Crystals of the CsCl type compared by elastic constant C12 and Poisson's ratio

The elastic constant C12 and Poisson's ratio shown here were calculated for 8 crystals of the CsCl type with SevenNet at the SevenNet-0 level.

```
crystal  C12 (GPa)  Poisson's ratio
AlFe        157.76            0.294
LiMg         25.12            0.328
GdCu         53.62            0.358
InRh        143.75            0.388
GdAg         58.34            0.402
ScAg         71.50            0.417
LiAg         39.52            0.437
AlIr        226.12            0.439
```

Knowing the elastic constant C12 of a crystal in this table says little about its Poisson's ratio. AlIr and AlFe mark the two ends of the range in Poisson's ratio, with 0.439 and 0.294. Crystals that contain silver, 3 in number, average 0.419 in Poisson's ratio, compared with 0.361 for the rest.